**Minimum direct gaps for a set of crystals of two elements**

The values of minimum direct gaps below were calculated, not measured. They cover 9 crystals of two elements and were obtained with PBEsol in Elk. The crystal structures were relaxed beforehand with rev-vdW-DF2. The mean atomic mass column is derived from the formula alone.

```
crystal,structure,mean atomic mass (u),minimum direct gap (eV)
BN,P6_3/mmc,12,3.464
BN,wurtzite,12,8.162
BN,P-6m2,12,4.348
BN,R3m,12,4.609
BN,zinc blende,12,8.753
BN,Fmm2,12,4.438
GaN,Fmm2,42,1.644
BAs,zinc blende,43,3.221
PbS,rock salt,120,0.307
```

The mean atomic mass and the minimum direct gap tend to move in opposite directions. One exception involves BAs and GaN. Of the two, BAs has the higher mean atomic mass, 43 u to 42 u. Its minimum direct gap, at 3.221 eV, is larger than the 1.644 eV of GaN.